For 6 crystals of space group Cmmm I ran WC calculations in Quantum ESPRESSO. The table shows the resulting band gaps. For the structures I used PBEsol relaxations done in advance, with a different method from the one used here. The mean atomic mass isn't a calculated result. It follows directly from the formula.

<table>
<tr><th>crystal</th><th>mean atomic mass (u)</th><th>band gap (eV)</th></tr>
<tr><td>Fe2CoPt</td><td>91.4</td><td>0.0</td></tr>
<tr><td>CoCu</td><td>61.2</td><td>0.0</td></tr>
<tr><td>Al6Co2Cu3Rh</td><td>47.8</td><td>0.0</td></tr>
<tr><td>ZrSnO4</td><td>45.7</td><td>2.1</td></tr>
<tr><td>ZrGeO4</td><td>38.0</td><td>1.3</td></tr>
<tr><td>ZrSiO4</td><td>30.6</td><td>1.4</td></tr>
</table>

Replacing one element by the next one down its group (ZrSiO4 1.4 eV, ZrGeO4 1.3 eV, ZrSnO4 2.1 eV) doesn't shift the band gap the same way every time. As a rough trend, the entries with a higher mean atomic mass have a smaller band gap. One case that doesn't fit is ZrSnO4 compared with ZrGeO4. The mean atomic mass of ZrSnO4 is 45.7 u and that of ZrGeO4 is 38.0 u, but the band gap of ZrSnO4 (2.1 eV) is larger than the 1.3 eV of ZrGeO4. Taking only the 3 crystals that contain oxygen, the average band gap is 1.6 eV. The remaining crystals average 0.0 eV.